Poisson's ratio, density and longitudinal speed of sound for a set of crystals of space group P-4m2

For 11 crystals of space group P-4m2, the Poisson's ratio, density and longitudinal speed of sound were calculated with PET-OMat-S. The calculations were run in UPET 0.3.1, and the results are collected in the table below. Mean atomic masses are taken from the formula of each crystal.

| crystal | Poisson's ratio | density (g/cm³) | longitudinal speed of sound (km/s) | mean atomic mass (u) |
|---|---|---|---|---|
| MgMnTe2 | 0.36 | 4.18 | 3.524 | 84 |
| In2AsP | 0.27 | 4.97 | 4.274 | 84 |
| GeSn2C | 0.29 | 5.90 | 4.279 | 81 |
| AlInAs2 | 0.27 | 4.59 | 4.637 | 73 |
| TaW7 | 0.31 | 18.28 | 4.847 | 183 |
| AlBSb2 | 0.27 | 4.84 | 4.925 | 70 |
| HfTaC2 | 0.35 | 10.64 | 5.019 | 96 |
| La2O3 | 0.29 | 5.73 | 5.146 | 65 |
| InBP2 | 0.28 | 4.32 | 6.011 | 47 |
| Zr2SiGeS2 | 0.21 | 5.49 | 6.515 | 58 |
| ScAl5N6 | 0.27 | 3.24 | 9.712 | 22 |

A higher longitudinal speed of sound usually goes together with a lower mean atomic mass in this table. The tendency does not hold for HfTaC2 and GeSn2C: HfTaC2 has the higher longitudinal speed of sound, 5.019 km/s against 4.279 km/s, but a higher mean atomic mass, 96 u against 81 u. The longitudinal speed of sound ranges from 3.524 km/s for MgMnTe2 to 9.712 km/s for ScAl5N6.